# Ionisation energy, electron affinity and surface energy of films that contain copper

The calculations cover 11 films that contain copper. They were run with PBE in Quantum ESPRESSO. The table collects the resulting ionisation energy, electron affinity and surface energy.

| crystal | crystal structure | film | ionisation energy (eV) | electron affinity (eV) | surface energy (J/m²) |
|---|---|---|---|---|---|
| AlGaCu2O4(010) | C2/m | 7.4 Å | 4.686 | 3.854 | 1.06 |
| CuCl(11-20) | wurtzite | 3.8 Å | 4.868 | 3.284 | 0.03 |
| GaCuO2(11-20) | P6_3/mmc | 4.5 Å | 4.786 | 4.206 | 0.93 |
| Na2InCuP2(001) | P-4m2 | 21.3 Å | 2.217 | 2.183 | 0.24 |
| BaGaCuP2(100) | I-4m2 | 7.9 Å | 3.635 | 3.348 | 0.54 |
| AlCuS2(110) | I-42d | 7.5 Å | 5.518 | 3.728 | 0.49 |
| CuAgBr2(11-20) | P3m1 | 8.3 Å | 5.285 | 3.992 | 0.01 |
| LaCuSO(11-20) | P-6m2 | 8.0 Å | 3.400 | 1.665 | 0.17 |
| Cu3Ag2BrCl4(11-20) | R3m | 3.9 Å | 4.855 | 3.793 | 0.02 |
| BaCuP(11-20) | P6_3/mmc | 4.2 Å | 2.756 | 1.917 | 0.58 |
| CaCuP(11-20) | P6_3/mmc | 6.1 Å | 4.131 | 3.636 | 1.12 |

AlCuS2(110) has the highest ionisation energy here, 5.518 eV. Na2InCuP2(001) has the lowest, 2.217 eV. A larger electron affinity usually means a higher ionisation energy in this table. The link is a tendency, not an exact one. An exception appears with GaCuO2(11-20) and AlCuS2(110). Of the two, GaCuO2(11-20) has the larger electron affinity: 4.206 eV versus 3.728 eV. Its ionisation energy, however, is lower: 4.786 eV versus 5.518 eV. Among the crystals that contain phosphorus, 4 in all, the mean ionisation energy is 3.185 eV. Among the remaining ones it is 4.771 eV.